**Table of maximum atomic spin moment and volume per atom for crystals that contain iron**

All values in the table come from PBE+U calculations in VASP, and they cover the maximum atomic spin moment and volume per atom of 19 crystals that contain iron.

```
crystal	structure	max. spin moment of an atom (μB)	volume per atom (Å³)
Zn2FeO3	C2/c	3.72	10.3
KMn4Fe3O12	Im-3	4.26	10.4
Na3Fe2NiO6	C2/m	4.19	10.8
V2Mn2Fe2O9	P-3c1	4.56	10.9
MnCrFeO4	Imma	4.52	11.4
Ca2Mg2Fe9O17	P1	4.28	11.6
InFeCo4O7	P6_3/mmc	4.30	12.3
LaFeO3	R-3c	4.21	12.4
Ta2Cd2Fe2O9	P-3c1	3.76	12.6
Na2FeCuF6	P2_1/c	3.73	12.6
Mn2Fe2O7	Fdd2	4.13	13.1
V2Fe2Sb2O9	P2_1/c	4.29	14.0
MnFe7Bi4O18	P1	4.29	14.2
SrAl2Fe2O6	I4cm	3.74	15.1
KMnFeF6	C2/c	4.66	16.8
K4SrFe3F12	R-3m	3.78	17.5
K2FeTe2O6	C2/m	3.75	17.7
GdTl6Fe6	Immm	7.05	18.8
Cs3FeF6	Fm-3m	4.42	22.3
```

I can't see any clear relation between the volume per atom and the maximum atomic spin moment in this table. In terms of maximum atomic spin moment, the range runs from 3.72 μB for Zn2FeO3 up to 7.05 μB for GdTl6Fe6.